Here are volume per atom, formation energy and maximum atomic spin moment for 9 crystals that contain gold. All values come from PBE calculations run in VASP 6.6.1.

```
crystal            volume per atom (Å³)  formation energy (eV/atom)  max. spin moment of an atom (μB)
Ni3AuSi6 (R-3m)                    14.0                       -0.33                               0.0
TiV2Au5 (Ibam)                     16.9                       -0.12                               2.1
Zn3Co8Au2 (I-43m)                  12.8                        0.12                               1.7
MnAu2 (I4/mmm)                     16.9                       -0.13                               3.9
Sr2Fe3Au6 (R-3c)                   20.4                       -0.33                               2.7
Fe3AuC2 (P6/mmm)                   10.3                        0.33                               1.5
AlNi3Au (P2_13)                    13.2                       -0.13                               0.0
Co3AuP6 (R-3m)                     14.0                       -0.19                               0.0
SmGa3Au (I-4m2)                    20.6                       -0.55                               5.4
```

Volume per atom and maximum atomic spin moment tend to go up together here: where the volume per atom is larger, the maximum atomic spin moment is mostly larger as well. Not every pair follows it. For Ni3AuSi6 the volume per atom is 14.0 Å³ and for Zn3Co8Au2 it is 12.8 Å³, but the maximum atomic spin moment of Ni3AuSi6 (0.0 μB) is smaller than that of Zn3Co8Au2 (1.7 μB). AlNi3Au also goes against the trend when compared with Fe3AuC2. It has the larger volume per atom, 13.2 Å³ to 10.3 Å³, and still its maximum atomic spin moment of 0.0 μB is smaller than the 1.5 μB found for Fe3AuC2. Sr2Fe3Au6 and SmGa3Au have nearly the same volume per atom (20.4 Å³ and 20.6 Å³) but clearly different maximum atomic spin moments: 2.7 μB and 5.4 μB.